The table collects calculated product of resistivity and mean free path, lattice parameter c and degree of spin polarisation near the Fermi level for 6 crystals of space group P3m1 that contain rhodium. The method was PBE, and the program VASP.

| crystal | resistivity × mean free path (×10⁻¹⁶ Ω m²) | c (Å) | degree of spin polarisation (%) |
|---|---|---|---|
| NiPt2Rh | 5.1 | 8.896 | 30.79 |
| Co2AgRh | 8.5 | 8.694 | 35.03 |
| Co2NiRh | 7.0 | 8.194 | 47.93 |
| CoRh | 6.3 | 8.408 | 11.38 |
| FeNi2Rh | 7.5 | 8.275 | 37.25 |
| NiRhRu | 4.8 | 6.383 | 7.31 |

There is a tendency for degree of spin polarisation near the Fermi level and product of resistivity and mean free path to go together: a higher degree of spin polarisation near the Fermi level generally comes with a larger product of resistivity and mean free path. The tendency has exceptions. One is Co2NiRh, which has a higher degree of spin polarisation near the Fermi level than Co2AgRh (47.93 % against 35.03 %) but a product of resistivity and mean free path of 7.0 ×10⁻¹⁶ Ω m², smaller than the 8.5 ×10⁻¹⁶ Ω m² of Co2AgRh. Averaged over the 3 crystals that contain cobalt, the product of resistivity and mean free path is 7.3 ×10⁻¹⁶ Ω m². Over the remaining crystals it is 5.8 ×10⁻¹⁶ Ω m².